The entries in the table are the volume per atom, Grüneisen parameter, heat capacity at 300 K and longitudinal speed of sound of 12 crystals that contain boron, computed with PBEsol in Quantum ESPRESSO.

```
crystal	volume per atom (Å³)	Grüneisen parameter at 300 K	isobaric heat capacity at 300 K (J/(K·mol of atoms))	longitudinal speed of sound (km/s)
HfAlB4 (Pmmm)	9.118	1.756	16.4	7.525
InBAs2 (P-4m2)	20.077	0.749	21.9	4.972
Al3BP4 (P-43m)	17.966	0.571	19.7	8.447
YB2 (P6/mmm)	11.830	1.204	18.3	8.657
YHf2B6 (R-3m)	10.371	1.339	16.7	7.650
Ti2MoB6 (R-3m)	8.399	1.478	15.4	10.505
MgScB4 (Pmmm)	9.628	1.250	16.1	11.083
MgB2 (P6/mmm)	9.476	1.272	16.4	10.883
Ti2NbB6 (R-3m)	8.630	1.362	15.2	10.671
BPSe4 (I-4)	22.250	0.543	21.5	3.593
Zr2AlB6 (R-3m)	9.640	1.516	16.3	9.625
B2SbP (P-4m2)	14.440	0.809	17.1	7.504
```

The Grüneisen parameter ranges from 0.543 for BPSe4 to 1.756 for HfAlB4. On the whole, the Grüneisen parameter is smaller where the volume per atom is larger. HfAlB4 and Ti2MoB6 go against this trend. HfAlB4 has the larger volume per atom of the two (9.118 Å³ against 8.399 Å³), yet its Grüneisen parameter, 1.756, is larger than that of Ti2MoB6, 1.478. The 3 crystals that contain phosphorus have a mean Grüneisen parameter of 0.641, compared with 1.325 for the rest.